# Survey of defect formation energy, outward shift of the neighbours and maximum shift of a host atom across point defects in crystals that contain nitrogen

The following 8 point defects in crystals that contain nitrogen were calculated with PBEsol. The program was VASP 6.6.1. The table shows their defect formation energy, outward shift of the neighbours and maximum shift of a host atom.

| crystal | crystal structure | defect | defect formation energy (eV) | mean outward shift of neighbours (Å) | max. shift of a host atom (Å) |
|---|---|---|---|---|---|
| TiMoN2 | Pmm2 | Mo-on-Ti antisite, cell of 32 atoms | 2.33 | -0.001 | 0.02 |
| Al2Ga9InN12 | Cm | Al-on-Ga antisite (site 4 of 6), cell of 24 atoms | -1.70 | -0.046 | 0.05 |
| Nb7MoN8 | Pmm2 | Nb vacancy (site 5 of 5), cell of 31 atoms | 2.43 | 0.040 | 0.07 |
| YSc2N3 | P-3m1 | Y vacancy, cell of 23 atoms | 8.69 | 0.135 | 0.14 |
| Y3Al2InN6 | P31m | N vacancy (next to 1 In and 3 Y), cell of 35 atoms | 2.00 | -0.074 | 0.14 |
| YScAl2N4 | P2/m | Y vacancy, cell of 31 atoms | 7.97 | 0.040 | 0.14 |
| BN | wurtzite | B vacancy, +1.5% biaxial strain in the (0001) plane, cell of 35 atoms | 7.99 | 0.165 | 0.17 |
| Ge2N2O | Cmc2_1 | O vacancy, cell of 29 atoms | 3.33 | -0.264 | 0.31 |

Of all entries, the Y vacancy in YSc2N3 has the highest defect formation energy (8.69 eV). At the other end stands the Al-on-Ga antisite in Al2Ga9InN12, with -1.70 eV. On the whole, the outward shift of the neighbours is larger where the defect formation energy is higher. This is a tendency, not a law.

Not every pair follows this. The O vacancy in Ge2N2O has a defect formation energy of 3.33 eV, and the Mo-on-Ti antisite in TiMoN2 one of 2.33 eV. The outward shift of the neighbours of the O vacancy in Ge2N2O is smaller, however, at -0.264 Å compared with -0.001 Å. The mean defect formation energy is 6.22 eV among the 3 crystals that contain yttrium. It is 2.88 eV among all other entries.

We treat neutral defects only. The energies assume that atoms are exchanged with the pure elements.